Below are mean nearest-neighbour distance and work function of 19 films that contain zinc. We calculated them with the unnamed code at the PBEsol level.

| crystal | crystal structure | film | mean nearest-neighbour distance (Å) | work function (eV) |
|---|---|---|---|---|
| ZnGaCuIr(100) | I-4m2 | 5.7 Å | 2.55 | 4.671 |
| ZnCdO2(110) | P4/mmm | 6.8 Å | 2.16 | 4.724 |
| Zn5Ga5Cu3Au2Ir5(100) | – | 10 Å, Au at the surface | 2.57 | 4.747 |
| ZnAlIr4B4(110) | C2/m | 11.3 Å | 2.17 | 4.953 |
| MgZn4O5(100) | C2/m | 13.0 Å | 2.01 | 4.935 |
| ZnCu(11-20) | R-3m | 7.9 Å | 2.49 | 4.209 |
| Zn5Au(10-10) | P-62m | 16.5 Å | 2.63 | 3.860 |
| Li2Zn5Ga5Cu3Ir5(100) | – | 10 Å, Li at the surface | 2.57 | 4.195 |
| MgZn2Al3(010) | – | 7 Å, Zn at the surface | 2.71 | 3.988 |
| Sr5Zn2Al3Ge5(11-20) | – | 11 Å, Zn at the surface | 2.70 | 3.312 |
| SrZnGaPt(11-20) | R3m | 8.7 Å | 2.65 | 3.566 |
| Nb5Zn6Cd9(111) | – | 12 Å, Zn at the surface | 2.84 | 3.904 |
| ZnAl3C3(11-20) | R3m | 8.4 Å | 1.96 | 4.903 |
| LaMg2Zn2(100) | I4/mmm | 4.3 Å | 2.71 | 3.507 |
| ZnGa2Ni(10-10) | P-3m1 | 16.7 Å | 2.37 | 4.229 |
| Zn5Ga5Cu3Ag2Ir5(100) | – | 10 Å, Ag at the surface | 2.58 | 4.579 |
| ZnSiSb2(11-20) | R3m | 6.4 Å | 2.55 | 4.916 |
| Mg3Zn2O5(100) | C2/m | 17.3 Å | 2.03 | 5.175 |
| Ca5Zn4Co6Si10(100) | – | 10 Å, Zn at the surface | 2.43 | 4.190 |

The work function ranges from 3.312 eV for Sr5Zn2Al3Ge5(11-20) to 5.175 eV for Mg3Zn2O5(100). A larger mean nearest-neighbour distance mostly goes with a smaller work function here. The tendency does not hold for Zn5Ga5Cu3Au2Ir5(100) compared with Ca5Zn4Co6Si10(100). Zn5Ga5Cu3Au2Ir5(100) has the larger mean nearest-neighbour distance, 2.57 Å against 2.43 Å. Its work function of 4.747 eV is still larger than the 4.190 eV of Ca5Zn4Co6Si10(100). Averaged over the 3 crystals that contain oxygen, the work function is 4.945 eV. For the rest it is 4.233 eV.